The table below contains 12 crystals of two elements, together with their bulk moduli as calculated in the unnamed code with r2SCAN. The mean atomic mass follows from the chemical formula alone and is not a result of the calculations.

```
crystal  structure  bulk modulus (GPa)  mean atomic mass (u)
CrIr3        Pm-3m                 315                   157
NbRu          Cmmm                 231                    97
FeGe2       I4/mcm                  89                    67
MgPt         P2_13                 125                   110
SiRh         P2_13                 246                    65
Nb3Au        Pm-3n                 193                   119
Mn3Si        Fm-3m                 196                    48
CoSn2       I4/mcm                 116                    99
InN       wurtzite                 140                    64
Au2Pb        Fd-3m                  97                   200
LaF       P6_3/mmc                  64                    79
Mg2Rh       I4/mmm                  64                    51
```

For SiRh and InN, the mean atomic mass is nearly equal (65 u and 64 u), while the bulk modulus differs markedly (246 GPa and 140 GPa). No clear connection between the mean atomic mass and the bulk modulus can be seen among these crystals.